Computed change in volume per atom, distance to the site's neighbours and maximum gap near the Fermi level in cadmium-doped crystals that contain nitrogen

This table holds the change in volume per atom, distance to the site's neighbours and maximum gap near the Fermi level of 8 cadmium-doped crystals that contain nitrogen. All values were computed in VASP 6.6.1 at the PBEsol level.

```
crystal     crystal structure                      defect  change in volume (%)  mean distance to neighbours (Å)  max. gap near the Fermi level (eV)
AlN                  wurtzite  Cd-doped, cell of 36 atoms                 2.571                           2.1642                               3.416
AlB2N3                  I-4m2  Cd-doped, cell of 30 atoms                 2.912                           2.0463                               2.811
Al3Ga2InN6               P3m1  Cd-doped, cell of 36 atoms                 1.958                           2.1898                               1.050
AlGa3In2N6                 Cm  Cd-doped, cell of 24 atoms                 0.088                           2.1940                               0.926
Al2InN3                  P3m1  Cd-doped, cell of 48 atoms                -0.113                           2.1661                               0.925
Al3Ga2P4N                  Cm  Cd-doped, cell of 30 atoms                 1.160                           2.4743                               0.786
LuSc3N4                  R-3m  Cd-doped, cell of 32 atoms                 1.127                           2.3746                               0.275
AlIn2N3                  P3m1  Cd-doped, cell of 24 atoms                 3.063                           2.2496                               0.258
```

Sorting by maximum gap near the Fermi level roughly sorts by distance to the site's neighbours as well, but in the opposite direction. This does not hold for Cd-doped Al3Ga2P4N against Cd-doped AlIn2N3. With 0.786 eV its maximum gap near the Fermi level is larger than the 0.258 eV of Cd-doped AlIn2N3, but its distance to the site's neighbours is larger: 2.4743 Å compared with 2.2496 Å. No crystal here has a maximum gap near the Fermi level above that of Cd-doped AlN, which is 3.416 eV, and none has one below that of Cd-doped AlIn2N3, which is 0.258 eV. Averaged over the 4 crystals that contain indium, the maximum gap near the Fermi level is 0.790 eV. Over the rest it is 1.822 eV.